### Point defects in crystals that contain platinum and their distance to the site's neighbours and change in volume per atom

For 8 point defects in crystals that contain platinum, the distance to the site's neighbours and change in volume per atom were calculated with r2SCAN, using the unnamed plane-wave code. The results are given in the following table.

<table>
<tr><th>crystal</th><th>crystal structure</th><th>defect</th><th>mean distance to neighbours (Å)</th><th>change in volume (%)</th></tr>
<tr><td>CoPtSiGe</td><td>Pmc2_1</td><td>Ni-doped, cell of 32 atoms</td><td>2.5620</td><td>0.181</td></tr>
<tr><td>Co13Pt3</td><td>P-6m2</td><td>Ga-doped, cell of 48 atoms</td><td>2.5772</td><td>-0.462</td></tr>
<tr><td>BaPtSi3</td><td>I4mm</td><td>Au-doped, cell of 25 atoms</td><td>2.5990</td><td>1.016</td></tr>
<tr><td>Pt5Rh3</td><td>I4/mmm</td><td>Zn-doped, cell of 32 atoms</td><td>2.7159</td><td>-0.424</td></tr>
<tr><td>Pt</td><td>fcc</td><td>Fe-doped, cell of 27 atoms</td><td>2.7414</td><td>-0.420</td></tr>
<tr><td>Pt3Rh</td><td>Cu3Au type</td><td>16.7% Pd</td><td>2.7579</td><td>-0.447</td></tr>
<tr><td>Al3Pt2</td><td>P-3m1</td><td>Sn-doped, cell of 45 atoms</td><td>2.8857</td><td>1.044</td></tr>
<tr><td>Rb2PtCl6</td><td>Fm-3m</td><td>K-doped, cell of 36 atoms</td><td>3.4998</td><td>-0.682</td></tr>
</table>

Ordering the crystals by change in volume per atom did not bring their distance to the site's neighbours into any evident pattern. The largest distance to the site's neighbours in the table was found for K-doped Rb2PtCl6 (3.4998 Å), the smallest for Ni-doped CoPtSiGe (2.5620 Å).